## Density and volume per atom computed for crystals that contain arsenic

The table lists density and volume per atom for 7 crystals that contain arsenic, calculated with r2SCAN+SOC in the unnamed plane-wave code. Mean atomic mass needs no calculation. The formula fixes it.

| crystal | structure | density (g/cm³) | mean atomic mass (u) | volume per atom (Å³) |
|---|---|---|---|---|
| ZnSiAsP | I2_12_12_1 | 4.110 | 50 | 20.14 |
| BaPdAs | P-6m2 | 6.730 | 106 | 26.21 |
| Al2InSb2As | Cm | 4.682 | 81 | 28.80 |
| Ga7Sb3As2P2 | P1 | 5.189 | 76 | 24.35 |
| Cu3AsS4 | P-43m | 4.498 | 49 | 18.17 |
| Si5SnAs8 | Pm | 4.237 | 61 | 24.03 |
| Ti2V2Si4As3P | I4mm | 5.320 | 47 | 14.71 |

The mean atomic mass and the volume per atom tend to increase together across the table. Counterexample: BaPdAs, mean atomic mass 106 u, volume per atom 26.21 Å³, against Al2InSb2As, mean atomic mass 81 u, volume per atom 28.80 Å³. The mean atomic mass is higher for BaPdAs, the volume per atom smaller. The volume per atom is largest for Al2InSb2As at 28.80 Å³ and smallest for Ti2V2Si4As3P at 14.71 Å³. The 3 crystals that contain silicon have a mean volume per atom of 19.63 Å³, the others one of 24.38 Å³.